# Crystals that contain silicon: band gaps

This section collects band gaps for 14 crystals that contain silicon. The values are results of HSE06 calculations carried out with VASP. Structural relaxation had been done separately, with PBE, prior to the calculations reported here. The mean atomic mass requires no calculation of the crystal. It is obtained from the formula alone.

```
crystal         structure  mean atomic mass (u)  band gap (eV)
ZnSiN2               P3m1                 30.37           1.84
IrSi                P2_13                110.15           0.00
Si3Ge7                R3m                 59.27           1.04
CaSc2Si2O8          P-3c1                 24.17           6.35
MgZnSiGeO6             R3                 28.64           5.30
Ti3Pt3SiGe2          P3m1                100.24           1.64
SnSiO4               R-3m                 35.13           3.35
TiSi3O8                P3                 21.68           5.99
HfSi2GeN4O2            P1                 39.53           4.95
Mg2SiGeO6              R3                 24.53           6.23
Y2Si2O7              C2/m                 31.45           6.53
SiGePbO6               P2                 44.88           3.04
Hf4TiSiGeSnO16       Pmmm                 51.55           3.33
ZrSi2O6                C2                 27.04           6.81
```

The band gap and the mean atomic mass tend to move in opposite directions: a larger band gap usually comes with a lower mean atomic mass. An exception is found in HfSi2GeN4O2 and ZnSiN2. The band gap is 4.95 eV for HfSi2GeN4O2 and 1.84 eV for ZnSiN2, so HfSi2GeN4O2 has the larger band gap, while its mean atomic mass, 39.53 u, is higher than that of ZnSiN2, 30.37 u. The comparison of Y2Si2O7 with TiSi3O8 also runs against the tendency. Although the band gap of Y2Si2O7 is larger (6.53 eV against 5.99 eV), its mean atomic mass of 31.45 u is higher than the 21.68 u found for TiSi3O8. Of all entries, IrSi shows the smallest band gap, 0.00 eV, and ZrSi2O6 the largest, 6.81 eV. Among the entries, 10 contain oxygen. Their mean band gap is 5.19 eV, compared with 1.13 eV for the rest.